**Volume per atom and density of crystals that contain copper**

For 18 crystals that contain copper, the table gives volume per atom and density. The values come from SevenNet-l3i5 calculations run in SevenNet. Only the mean atomic mass is not calculated. It is fixed by the formula.

```
crystal               volume per atom (Å³)  mean atomic mass (u)  density (g/cm³)
CuAg2Ir9 (Pm)                         14.9                 167.4           18.647
CuIr (Cmmm)                           13.9                 127.9           15.285
Hf5CuSn3 (P6_3/mcm)                   20.7                 145.8           11.709
ZnCu6Bi (P-6m2)                       14.3                  82.0            9.487
Cu2AgSn (Pm)                          16.2                  88.4            9.049
Co3Cu5 (P2/m)                         11.4                  61.8            8.980
Cu3AuSn4 (P-3m1)                      20.3                 107.8            8.798
HfVCu2O4 (P4/mmm)                     10.6                  52.6            8.272
Al5CuWMo (P4/mmm)                     14.7                  59.8            6.744
Al2Co2Cu (I4/mmm)                     12.4                  47.1            6.310
Cu4SiSnO8 (F-43m)                     10.7                  37.8            5.850
ZnCu2GeTe4 (I-4)                      28.0                  96.9            5.754
ZnCuO2 (Pmc2_1)                       12.1                  40.2            5.526
LiCuI2 (P4/mmm)                       25.1                  81.1            5.365
Sr2Cu3Br2O4 (I4/mmm)                  19.1                  53.6            4.668
KCuMoN2 (P-4m2)                       16.6                  45.3            4.538
Mg4CuO5 (I4/mmm)                       9.6                  24.1            4.161
Al3Cu (I4/mmm)                        15.1                  36.1            3.974
```

Of all entries, CuAg2Ir9 has the highest density (18.647 g/cm³) and Al3Cu the lowest (3.974 g/cm³). As a rule, the entries with a higher mean atomic mass are also those with a higher density.

The trend does not hold for ZnCu2GeTe4 and Co3Cu5. Although the mean atomic mass of ZnCu2GeTe4 is higher (96.9 u versus 61.8 u), its density is lower (5.754 g/cm³ versus 8.980 g/cm³). More space per atom accounts for the difference. With 28.0 Å³ per atom against 11.4 Å³ for Co3Cu5, ZnCu2GeTe4 ends up less dense, although its atoms are heavier.

Whether each of these crystals can be made is not settled by such calculations, and some of them exist only on paper.